For 6 crystals that contain hydrogen, the band gaps were calculated with r2SCAN using VASP. The results are given below. No calculation is involved in the mean atomic mass, which is determined by the formula.

```
crystal           mean atomic mass (u)  band gap (eV)
Ti2H3 (P4_2/mcm)                  19.8           0.00
Na3HSe (Pm-3m)                    29.8           3.62
B3H5 (Cmc2_1)                      4.7           4.17
NbH2 (fluorite)                   31.6           0.00
CaH2F4 (Fddd)                     16.9           8.64
Sb2H (R-3m)                       81.5           0.00
```

As a rule, though with exceptions, the crystals with a larger band gap have a lower mean atomic mass. The tendency does not hold for Na3HSe and Ti2H3. Although Na3HSe has the larger band gap, 3.62 eV compared with 0.00 eV, its mean atomic mass of 29.8 u is higher than the 19.8 u of Ti2H3.